## Results for crystals that contain selenium: bulk modulus and Young's modulus

For 14 crystals that contain selenium, the bulk modulus and Young's modulus were calculated with SevenNet-l3i5 in SevenNet. The results follow.

```json
[
  {"crystal": "Na3AsSe3 (R3c)", "bulk modulus (GPa)": 16.3, "Young's modulus (GPa)": 17},
  {"crystal": "KNa2Se3 (Amm2)", "bulk modulus (GPa)": 21.1, "Young's modulus (GPa)": 23},
  {"crystal": "Ge3SnTe2Se2 (Pm)", "bulk modulus (GPa)": 30.5, "Young's modulus (GPa)": 25},
  {"crystal": "NbCu3SeS3 (R3m)", "bulk modulus (GPa)": 35.2, "Young's modulus (GPa)": 43},
  {"crystal": "Hg3TeSe2 (Imm2)", "bulk modulus (GPa)": 39.8, "Young's modulus (GPa)": 32},
  {"crystal": "MnCdTeSe (Cm)", "bulk modulus (GPa)": 42.2, "Young's modulus (GPa)": 32},
  {"crystal": "InAuTeSe (P3m1)", "bulk modulus (GPa)": 44.0, "Young's modulus (GPa)": 19},
  {"crystal": "Hg2SeS (P6_3mc)", "bulk modulus (GPa)": 45.5, "Young's modulus (GPa)": 35},
  {"crystal": "ZnCdHgSe3 (Imm2)", "bulk modulus (GPa)": 47.5, "Young's modulus (GPa)": 42},
  {"crystal": "Zn7HgSe4S4 (Pm)", "bulk modulus (GPa)": 60.2, "Young's modulus (GPa)": 60},
  {"crystal": "BeCdSeS (Pmm2)", "bulk modulus (GPa)": 62.7, "Young's modulus (GPa)": 64},
  {"crystal": "Mg2Zn5SeS6 (R3m)", "bulk modulus (GPa)": 63.2, "Young's modulus (GPa)": 65},
  {"crystal": "Mn3BeSe4 (P-43m)", "bulk modulus (GPa)": 65.4, "Young's modulus (GPa)": 41},
  {"crystal": "MgZn3Se4 (Pm-3m)", "bulk modulus (GPa)": 68.5, "Young's modulus (GPa)": 82}
]
```

The highest Young's modulus in the table belongs to MgZn3Se4 (82 GPa), the lowest to Na3AsSe3 (17 GPa). A higher bulk modulus generally goes with a higher Young's modulus. The trend does not hold for InAuTeSe against NbCu3SeS3. Although InAuTeSe has a higher bulk modulus, 44.0 GPa compared with 35.2 GPa, its Young's modulus of 19 GPa is lower than the 43 GPa of NbCu3SeS3. For the 4 entries that contain zinc, the mean Young's modulus comes to 62 GPa. For the rest it is 33 GPa.